Mean nearest-neighbour distance, formation energy and density of crystals of two elements

Calculations with optB88-vdW, run in SIESTA 5.4.2, gave the mean nearest-neighbour distance, formation energy and density of 12 crystals of two elements, which are listed in the table.

| crystal | mean nearest-neighbour distance (Å) | formation energy (eV/atom) | density (g/cm³) |
|---|---|---|---|
| Se2C (P4_2/mnm) | 1.73 | 0.74 | 3.135 |
| HfC (P3m1) | 2.06 | 0.25 | 10.932 |
| GeTe (zinc blende) | 2.95 | 0.15 | 4.222 |
| Si3Ge (Fmm2) | 2.40 | 0.13 | 2.842 |
| Tl3Au (Pm-3n) | 3.13 | 0.06 | 12.002 |
| InNi2 (P6_3/mmc) | 2.54 | 0.03 | 9.039 |
| Si5Ge7 (C2) | 2.43 | 0.02 | 3.934 |
| RhRu2 (C2/c) | 2.67 | 0.00 | 12.091 |
| Al3Ag (P-6m2) | 2.84 | -0.03 | 4.569 |
| RhO2 (rutile) | 1.97 | -1.09 | 6.987 |
| MnO (rock salt) | 2.21 | -1.53 | 5.424 |
| BaO (NiAs type) | 2.75 | -2.99 | 6.108 |

In this table, the formation energy and the density showed no clear relation. Among the crystals in the table, 3 contain oxygen. Their mean formation energy came to -1.87 eV/atom, while the remaining crystals averaged 0.15 eV/atom. Of the crystals in the table, Se2C had the highest formation energy, at 0.74 eV/atom, and BaO the lowest formation energy, at -2.99 eV/atom.